**Minimum direct gap, electron affinity and ionisation energy of films that contain magnesium**

PBEsol calculations in CP2K supply the minimum direct gap, electron affinity and ionisation energy for the 10 films that contain magnesium of this table. Before these calculations, the structures had been relaxed with r2SCAN.

```
crystal,crystal structure,film,minimum direct gap (eV),electron affinity (eV),ionisation energy (eV)
MgBi2O6(100),P4_2/mnm,7.3 Å,0.7,7.1,7.8
MgZn2O3(010),Imm2,19.4 Å,1.4,4.8,6.2
MgCdTe2(11-20),R3m,9.2 Å,1.9,3.7,5.6
MgZnO2(11-20),P3m1,8.2 Å,2.0,3.8,5.8
MgHfIn2O6(11-20),P-3m1,3.5 Å,2.1,4.2,6.3
MgZn4S5(11-20),R3m,7.8 Å,2.6,3.6,6.2
Li2MgZrO4(100),I-4m2,10.5 Å,3.1,2.3,5.4
MgTaNbO6(100),P-42_1m,4.7 Å,3.2,5.0,8.1
BaMgC2O6(11-20),R-3m,10.1 Å,3.8,2.8,6.6
MgHf2O5(001),Cmcm,15.5 Å,3.9,1.7,5.4
```

A larger minimum direct gap mostly goes with a smaller electron affinity. MgTaNbO6(100) has a larger minimum direct gap than MgCdTe2(11-20) (3.2 eV against 1.9 eV). Its electron affinity, at 5.0 eV, is nevertheless larger than the 3.7 eV of MgCdTe2(11-20). At 3.9 eV, the minimum direct gap of MgHf2O5(001) is the largest in the table. That of MgBi2O6(100), at 0.7 eV, is the smallest.